Crystals that contain indium: formation energy, median optical transition energy and effective hole mass

The formation energy, median optical transition energy and effective hole mass of 12 crystals that contain indium in this table come from r2SCAN calculations in VASP 6.6.1.

| crystal | structure | formation energy (eV/atom) | median optical transition energy (eV) | hole mass (mₑ) |
|---|---|---|---|---|
| TaNbIn2O8 | P2 | -2.607 | 7.9 | 2.003 |
| Ba3In2O6 | I4/mmm | -2.451 | 8.0 | 0.922 |
| MgZnGa2In2O8 | Pm | -2.098 | 9.5 | 1.848 |
| Sc2In2P3F3 | C2 | -1.893 | 3.7 | 1.329 |
| TaInSn2O6 | Fm-3m | -1.877 | 5.6 | 0.472 |
| Ga3InS6 | P1 | -0.795 | 6.3 | 0.938 |
| Ga4InAg3S8 | P4/m | -0.576 | 5.0 | 0.873 |
| InAgSe2 | I-42d | -0.534 | 4.2 | 0.152 |
| AlGa4In3N8 | Pm | -0.527 | 7.0 | 0.406 |
| AlGa4In3As8 | Pm | -0.419 | 4.0 | 0.094 |
| In12FeOs3 | Amm2 | -0.023 | 2.8 | 0.747 |
| In6FeOs | Pmn2_1 | 0.030 | 2.6 | 0.923 |

The highest median optical transition energy belongs to MgZnGa2In2O8 (9.5 eV), the lowest to In6FeOs (2.6 eV). Crystals with a higher median optical transition energy mostly have a lower formation energy. Compare AlGa4In3N8 and Sc2In2P3F3: the median optical transition energy is higher for AlGa4In3N8 (7.0 eV, against 3.7 eV), but the formation energy is higher (-0.527 eV/atom, against -1.893 eV/atom).